Worked example: bulk modulus, elastic constant C11 and Poisson's ratio of crystals of three elements

Let us work through a set of 16 crystals of three elements. Their bulk modulus, elastic constant C11 and Poisson's ratio were calculated with UPET 0.3.1 at the PET-OMat-S+D3(BJ) level and are listed below.

```
crystal,structure,bulk modulus (GPa),C11 (GPa),Poisson's ratio
Hf2Se3S,P3m1,39.88,124.3,0.2160
WSeS,P-3m1,58.77,211.0,0.2305
ZrHfS4,P3m1,40.11,133.7,0.2405
Ga5AsP4,I-4,77.99,132.3,0.2443
SnSeS,P-3m1,28.02,103.8,0.2512
HfNiSi,half-Heusler,165.55,306.9,0.2537
Al4As3P,P-43m,76.04,112.4,0.2718
GaIn3S4,P3m1,29.99,77.2,0.2773
TaFeSb,half-Heusler,176.57,338.5,0.2837
GaInAs2,P3m1,60.69,101.5,0.2913
GaInSe3,R3m,37.66,88.4,0.2968
Zn5Te3Se2,I-4m2,52.93,92.7,0.3076
ZnSnS3,R-3,44.41,133.7,0.3248
NbRuAs,half-Heusler,185.87,255.4,0.3447
TaInC2,P6_3mc,150.05,240.7,0.3663
Sc2SeS2,P-3m1,32.74,60.8,0.3771
```

The highest elastic constant C11 in the table belongs to TaFeSb (338.5 GPa). The lowest belongs to Sc2SeS2 (60.8 GPa). Comparing the columns, crystals with a higher bulk modulus mostly have a higher elastic constant C11 as well. Compare GaInAs2 and ZrHfS4. GaInAs2 has the higher bulk modulus, 60.69 GPa against 40.11 GPa. But its elastic constant C11, 101.5 GPa, is lower than the 133.7 GPa of ZrHfS4. The mean elastic constant C11 is 99.9 GPa for the 4 crystals that contain gallium and 176.2 GPa for those that do not.